# Table of Young's modulus, bulk modulus and density for crystals of four elements

This entry holds the Young's modulus, bulk modulus and density of 16 crystals of four elements, as calculated with MACE-MPA-0 in MACE 0.3.16.

```
crystal      structure  Young's modulus (GPa)  bulk modulus (GPa)  density (g/cm³)
TaMoSi2Ge2      I4_1md                 310.62                 180            8.970
CaTiCd4Sb4        P2/m                  33.03                  43            6.273
Cs2Cd2I5Br      I4/mmm                  22.26                  20            4.657
TiTa6SiC4        P-6m2                 271.64                 264           12.695
AlGa3Sb3As        Amm2                  67.88                  51            4.983
Al2Ga4As5P          P1                  91.33                  76            4.407
VMnAlB2           C2/m                 342.49                 220            5.340
Ba2SrBiP        P4/mmm                  34.93                  30            4.956
Zr2GeSnO8        I-42m                 180.41                 205            6.160
TiAlNiRh          P4mm                 149.93                 180            7.262
LaGaInCo          Cmmm                  82.73                  65            7.202
LaScCO             R3m                 157.89                 112            5.755
EuZrSO2         P4/mmm                 117.15                  83            5.664
MgZn3CoO5         Imm2                 166.29                 161            5.912
EuLu3Cd2Hg2      P-4m2                  68.51                  55           10.539
Rb4ZnAsP           R3m                  14.40                  14            3.009
```

Broadly, a higher Young's modulus comes with a higher bulk modulus in this table, although the pattern is not strict. The tendency does not hold for TaMoSi2Ge2 and Zr2GeSnO8. Although TaMoSi2Ge2 has the higher Young's modulus, 310.62 GPa compared with 180.41 GPa, its bulk modulus of 180 GPa is lower than the 205 GPa of Zr2GeSnO8.

For the 3 entries that contain cadmium, the mean Young's modulus is 41.27 GPa. The remaining entries give 152.90 GPa. The highest Young's modulus in the table belongs to VMnAlB2 (342.49 GPa), the lowest to Rb4ZnAsP (14.40 GPa).